Point defects in crystals that contain scandium, computed distance to the site's neighbours, change in volume per atom and substitution energy

10 point defects in crystals that contain scandium are listed below with their distance to the site's neighbours, change in volume per atom and substitution energy. All values were calculated with PBEsol in VASP.

| crystal | crystal structure | defect | mean distance to neighbours (Å) | change in volume (%) | substitution energy (eV) |
|---|---|---|---|---|---|
| ScInO3 | R3c | Ti-doped, cell of 40 atoms | 2.03 | −0.841 | −2.9 |
| Sc2GaN3 | P-3m1 | Al-doped, cell of 24 atoms | 2.11 | −0.827 | −2.1 |
| ScGaIn2O6 | R3 | Si-doped, cell of 40 atoms | 1.84 | −0.383 | −0.9 |
| NaScO2 | R-3m | Sr-doped, +4.5% biaxial strain in the (0001) plane, cell of 28 atoms | 2.49 | 1.435 | 0.1 |
| ScTaFe2 | Heusler | Ni-doped, cell of 32 atoms | 2.64 | 0.319 | 0.2 |
| Sc2Al | P6_3/mmc | Zn-doped, cell of 36 atoms | 3.05 | −0.282 | 0.3 |
| LuScTa2O8 | P2 | Nb-doped, cell of 24 atoms | 2.01 | −0.153 | 0.5 |
| ScOs2 | P6_3/mmc | Mg-doped, cell of 36 atoms | 3.05 | −0.173 | 1.5 |
| Sc3Al2N5 | C2/m | C-doped, cell of 30 atoms | 2.16 | 0.744 | 4.2 |
| ScAlO3 | R3c | Sn-doped, cell of 40 atoms | 2.16 | 4.211 | 6.4 |

The highest substitution energy belongs to Sn-doped ScAlO3, at 6.4 eV. The lowest substitution energy belongs to Ti-doped ScInO3, at −2.9 eV. Where the change in volume per atom is larger, the substitution energy is usually higher too. One case against the trend: for Sr-doped NaScO2 the change in volume per atom is 1.435 % and the substitution energy is 0.1 eV, for Mg-doped ScOs2 the change in volume per atom is −0.173 % and the substitution energy is 1.5 eV. The larger change in volume per atom here comes with the lower substitution energy. The defects considered are neutral, and atoms are exchanged with the pure elements.